# Effective electron mass, minimum direct gap, formation energy and effective hole mass for a set of crystals of space group R3c that contain sulfur

Below are calculated effective electron mass, minimum direct gap, formation energy and effective hole mass for 8 crystals of space group R3c that contain sulfur. The calculations used r2SCAN and ran in VASP 6.6.1.

| crystal | electron mass (mₑ) | minimum direct gap (eV) | formation energy (eV/atom) | hole mass (mₑ) |
|---|---|---|---|---|
| LiNbS3 | 0.757 | 1.29 | -1.12 | 0.82 |
| LiSbS3 | 0.663 | 0.78 | -0.47 | 0.80 |
| Cu3PS3 | 0.499 | 1.90 | -0.22 | 0.64 |
| Ag3AsS3 | 0.471 | 1.85 | -0.18 | 0.55 |
| Ag3PS3 | 0.468 | 2.00 | -0.17 | 0.57 |
| Ag3BiS3 | 0.438 | 1.63 | -0.22 | 0.48 |
| Au3PS3 | 0.437 | 2.16 | -0.12 | 1.15 |
| GaInS3 | 0.098 | 0.98 | -0.67 | 0.65 |

At the top for formation energy stands Au3PS3, with -0.12 eV/atom. At the bottom stands LiNbS3, with -1.12 eV/atom. As a rule, the minimum direct gap goes up with the formation energy. It is a tendency, not a law. Not every crystal fits. LiSbS3 has a higher formation energy than LiNbS3, -0.47 eV/atom against -1.12 eV/atom. Yet its minimum direct gap is smaller, 0.78 eV against 1.29 eV. The series Cu3PS3 -0.22 eV/atom, Ag3PS3 -0.17 eV/atom, Au3PS3 -0.12 eV/atom swaps one element for the next one down its group. The formation energy increases at each step.